For each of 19 crystals with the Heusler structure that contain tin, the file records the lattice parameter a and maximum atomic spin moment as calculated with PBEsol using VASP 6.6.1.

| crystal | a (Å) | max. spin moment of an atom (μB) |
|---|---|---|
| AlFe2Sn | 5.9208 | 0.17 |
| FeRu2Sn | 6.1482 | 3.07 |
| TiCo2Sn | 6.0037 | 1.01 |
| VFe2Sn | 5.9011 | 0.58 |
| CoAu2Sn | 6.4345 | 1.41 |
| Ni2MoSn | 6.0523 | 0.75 |
| MnRh2Sn | 6.2023 | 3.72 |
| Ni2ReSn | 6.0180 | 0.83 |
| CoRu2Sn | 6.1112 | 1.80 |
| ZrCo2Sn | 6.2022 | 1.04 |
| MnCoSn2 | 6.3099 | 2.53 |
| VRh2Sn | 6.2257 | 1.57 |
| MnPd2Sn | 6.3228 | 3.85 |
| MnPt2Sn | 6.3592 | 3.77 |
| VNi2Sn | 5.9639 | 0.59 |
| CoCu2Sn | 5.9658 | 0.80 |
| MnNi2Sn | 5.9626 | 3.46 |
| NiRh2Sn | 6.1088 | 0.58 |
| MnAg2Sn | 6.5630 | 3.87 |

MnAg2Sn has the largest maximum atomic spin moment of all entries, at 3.87 μB. At the other end is AlFe2Sn, with 0.17 μB. On the whole, lattice parameter a and maximum atomic spin moment rise together: where the lattice parameter a is larger, the maximum atomic spin moment tends to be larger as well. One counter-example is ZrCo2Sn, whose lattice parameter a of 6.2022 Å is larger than the 5.9626 Å of MnNi2Sn. Even so, its maximum atomic spin moment is smaller, at 1.04 μB compared with 3.46 μB.